The table below lists the density and formation energy of 9 crystals of three elements, calculated with PBEsol in the unnamed code.

```
crystal	density (g/cm³)	formation energy (eV/atom)
Ca3Nb2O8 (C2/m)	3.860	-2.929
ZrTi3N4 (P-6m2)	6.083	-1.789
BiVO4 (I4_1/amd)	6.297	-2.018
MnFeB2 (Pmn2_1)	6.953	-0.513
HfTiSe4 (P2_1)	7.086	-1.091
LiAl2Ir (Heusler)	7.812	-0.714
CdPb4Te5 (I4/m)	8.159	-0.341
CrFe10W (Cm)	10.494	0.039
ZnAg3Pt4 (I4/mmm)	15.820	-0.070
```

In most cases, the crystal with the higher formation energy also has the higher density. Against the tendency, the density of ZrTi3N4 is lower than that of BiVO4 (6.083 g/cm³ against 6.297 g/cm³), even though ZrTi3N4 has the higher formation energy (-1.789 eV/atom against -2.018 eV/atom). The highest density belongs to ZnAg3Pt4, at 15.820 g/cm³. The lowest belongs to Ca3Nb2O8, at 3.860 g/cm³.